The minimum optical phonon frequency, maximum zone-centre phonon frequency without LO shift and formation energy of crystals that contain scandium

For 14 crystals that contain scandium, we calculated the minimum optical phonon frequency, maximum zone-centre phonon frequency without LO shift and formation energy with MACE-MPA-0 in MACE, and the results are listed in the table.

\begin{tabular}{lrrrr}
\hline
crystal & structure & min. optical phonon at Γ (cm⁻¹) & max. phonon at Γ, no LO shift (cm⁻¹) & formation energy (eV/atom) \\
\hline
ScTe & NiAs type & 110.7 & 180.6 & -1.198 \\
ScTiO3 & R3m & -89.3 & 574.8 & -3.005 \\
LaScAl2O6 & P4/nbm & -251.8 & 873.4 & -3.308 \\
Sc2SnPbO6 & R-3 & 51.3 & 636.6 & -2.508 \\
Sc6Ga2O & Fm-3m & 45.0 & 407.7 & -0.998 \\
RbScCuN2 & P-4m2 & 56.2 & 474.2 & -0.431 \\
ScAgSO & P3m1 & 52.7 & 397.3 & -1.520 \\
ScNbNi2 & Pm & 108.9 & 207.2 & -0.295 \\
YSc3AlN5 & I4mm & -258.2 & 735.1 & -1.627 \\
Mg2Sc6C & Fm-3m & 58.0 & 398.9 & -0.193 \\
YSc3Ga2N6 & P3m1 & -142.8 & 618.2 & -1.209 \\
La2ScAlO6 & P-6m2 & -162.7 & 819.3 & -3.436 \\
LaSc2BiO6 & P-3m1 & 37.8 & 619.9 & -3.055 \\
LuSc2TiO6 & R32 & -228.0 & 652.0 & -3.343 \\
\hline
\end{tabular}

If we sort the table by formation energy, Mg2Sc6C comes out on top with −0.193 eV/atom and La2ScAlO6 at the bottom with −3.436 eV/atom. Here formation energy and maximum zone-centre phonon frequency without LO shift tend to go in opposite directions: where the formation energy is higher, the maximum zone-centre phonon frequency without LO shift is mostly lower. The tendency does not hold everywhere. Take RbScCuN2 and ScAgSO: RbScCuN2 has the higher formation energy, −0.431 eV/atom against −1.520 eV/atom, but its maximum zone-centre phonon frequency without LO shift of 474.2 cm⁻¹ is higher than the 397.3 cm⁻¹ of ScAgSO. YSc3AlN5 and LaSc2BiO6 form another exception. YSc3AlN5 has the higher formation energy (−1.627 eV/atom against −3.055 eV/atom), yet its maximum zone-centre phonon frequency without LO shift is higher, with 735.1 cm⁻¹ compared with 619.9 cm⁻¹ for LaSc2BiO6. The 8 crystals that contain oxygen have a mean formation energy of −2.647 eV/atom. For the others the mean is −0.826 eV/atom.

In the table of phonon frequencies, a negative value stands for an imaginary frequency. An imaginary frequency tells us that the structure is not stable in this form.